## Summary of mean nearest-neighbour distance, density and formation energy for crystals that contain calcium

For 10 crystals that contain calcium, the mean nearest-neighbour distance, density and formation energy were calculated with MACE-MPA-0, using MACE, and are summarised in the table.

```
crystal              mean nearest-neighbour distance (Å)  density (g/cm³)  formation energy (eV/atom)
CaMgTi2P4 (P4/mmm)                                  2.61              3.3                     −0.7289
CaTi2PbO6 (P4/mmm)                                  2.13              6.0                     −2.8391
Ca2TiPbO6 (I4/m)                                    2.09              5.5                     −2.5157
CaCdSn (P-62m)                                      3.06              5.6                     −0.5070
CaO2 (I4_1/amd)                                     2.02              2.4                     −1.5379
Sr2CaRuO6 (I4/m)                                    2.11              4.9                     −2.3266
CaZn5CdPt5 (P3m1)                                   2.67             11.2                     −0.4366
CaLi2SiO4 (I-42m)                                   1.83              2.8                     −2.8172
SrCaCu2Se4 (P4/mmm)                                 2.64              4.9                     −0.9510
Ca2ZrSnO6 (Amm2)                                    2.08              4.3                     −2.7806
```

The largest mean nearest-neighbour distance in the table is found for CaCdSn (3.06 Å), the smallest for CaLi2SiO4 (1.83 Å). On the whole, the mean nearest-neighbour distance is larger where the formation energy is higher, although the tendency is not strict. The tendency does not hold for CaO2 compared with CaTi2PbO6. With formation energy values of −1.5379 eV/atom and −2.8391 eV/atom, their mean nearest-neighbour distances are 2.02 Å and 2.13 Å, so the mean nearest-neighbour distance of CaO2 is smaller.